Calculated minimum direct gap, density and volume per atom of crystals of space group I4/mmm

The table lists 15 crystals of space group I4/mmm with their minimum direct gap, density and volume per atom, all calculated with r2SCAN+rVV10 in the unnamed plane-wave code. Calculations of this kind do not show whether all of these crystals can be made. Some of them exist only on paper.

```
crystal        minimum direct gap (eV)  density (g/cm³)  volume per atom (Å³)
ZnPb2Cl6                          3.53              5.4                  23.5
Zr3TiO8                           2.15              5.9                  10.5
Ba3Lu2O6                          2.85              7.3                  17.8
Li2MgNb2O7                        2.56              4.1                  11.4
Sr4TaNbAl2O12                     1.10              6.0                  11.9
ZnPb2Br6                          2.35              6.3                  28.0
Sr2TiO4                           2.59              5.1                  13.5
Ba2SrCaTi4O12                     2.26              5.4                  12.1
In2CdF4                           2.85              5.4                  18.3
PaNa3F8                           5.03              4.8                  13.0
Ca4Sb2O                           1.51              3.9                  25.2
SrLi2Nb2O7                        2.47              4.8                  11.6
ZnPb2F6                           4.66              8.1                  13.5
SnPb4S5                           0.17              7.1                  25.8
Nb2O5                             1.45              3.4                  18.8
```

In this table the volume per atom and the density show no clear relation. Mean atomic mass (u) divided by volume per atom (Å³), then multiplied by 1.6605, gives the density in g/cm³.